**Values of effective hole mass, density, volume per atom and effective electron mass in crystals of space group Pmmn**

The effective hole mass, density, volume per atom and effective electron mass in this table rest on calculations with r2SCAN in VASP and cover 10 crystals of space group Pmmn.

```
crystal	hole mass (mₑ)	density (g/cm³)	volume per atom (Å³)	electron mass (mₑ)
HfGeO4	1.4	8.3	10.6	0.31
ZrTiSe4	0.3	4.7	26.7	1.24
Nb2O5	2.1	4.5	14.0	0.66
Rb3AuGe4	0.6	4.7	33.2	0.58
MgSnO2	0.8	5.0	14.5	0.51
SiGeSn2O8	1.4	6.2	10.3	0.26
Cs3AgGe4	0.4	4.5	37.0	0.63
MgZnO2	1.3	5.3	9.5	0.30
Ta2O5	2.1	7.6	13.9	0.46
MgCdO2	1.3	6.2	11.3	0.25
```

The mean density is 6.2 g/cm³ for the 7 crystals that contain oxygen and 4.6 g/cm³ for all other entries. As a rule, the density is lower where the effective electron mass is larger, with some exceptions. Compared with MgCdO2, HfGeO4 has a larger effective electron mass (0.31 mₑ against 0.25 mₑ) and still a density that is higher (8.3 g/cm³ against 6.2 g/cm³). ZrTiSe4 and Cs3AgGe4 also break the tendency. The effective electron mass of ZrTiSe4 is larger (1.24 mₑ against 0.63 mₑ), but its density is higher, at 4.7 g/cm³ against 4.5 g/cm³.